## Computed mean nearest-neighbour distance and density for crystals that contain oxygen

The table gives the mean nearest-neighbour distance and density of 16 crystals that contain oxygen, all of which I computed at the MACE-MPA-0 level using MACE.

| crystal | mean nearest-neighbour distance (Å) | density (g/cm³) |
|---|---|---|
| Sr2TiRuO6 (I4/m) | 2.114 | 5.596 |
| MgBeO2 (Cm) | 1.750 | 2.850 |
| YTaO4 (P2_1) | 2.044 | 7.512 |
| SiO2 (Cmce) | 1.617 | 1.881 |
| Ba2Sc2CuO6 (I4/mmm) | 2.072 | 5.183 |
| Sr2NbRuO6 (I4/m) | 2.143 | 5.910 |
| GaFeSb2O6 (R3) | 1.967 | 5.716 |
| MgTi2GeO6 (R3) | 1.955 | 4.220 |
| HfSiO4 (Pmn2_1) | 1.868 | 7.329 |
| CaO2 (I4_1/amd) | 2.019 | 2.397 |
| VGaO4 (Pmc2_1) | 1.893 | 4.483 |
| PdPb3O4 (I4/mmm) | 2.278 | 9.786 |
| Cd4SiSnO8 (P2/m) | 2.059 | 6.982 |
| SiO2 (Pa-3) | 1.831 | 4.436 |
| TiVO4 (P2_1/m) | 1.822 | 2.656 |
| ZrSn3O8 (Immm) | 2.097 | 6.207 |

In general, the mean nearest-neighbour distance is larger where the density is higher, although the trend is not strict. Compare HfSiO4 and Ba2Sc2CuO6. The density of HfSiO4 is higher (7.329 g/cm³ against 5.183 g/cm³), but its mean nearest-neighbour distance is smaller (1.868 Å against 2.072 Å), contrary to the tendency.

I find another exception in YTaO4 and Sr2TiRuO6. With 7.512 g/cm³ against 5.596 g/cm³, YTaO4 has the higher density, but its mean nearest-neighbour distance is smaller than that of Sr2TiRuO6, at 2.044 Å compared with 2.114 Å. In terms of density, PdPb3O4 (9.786 g/cm³) and SiO2 (Cmce) (1.881 g/cm³) mark the two ends of the set.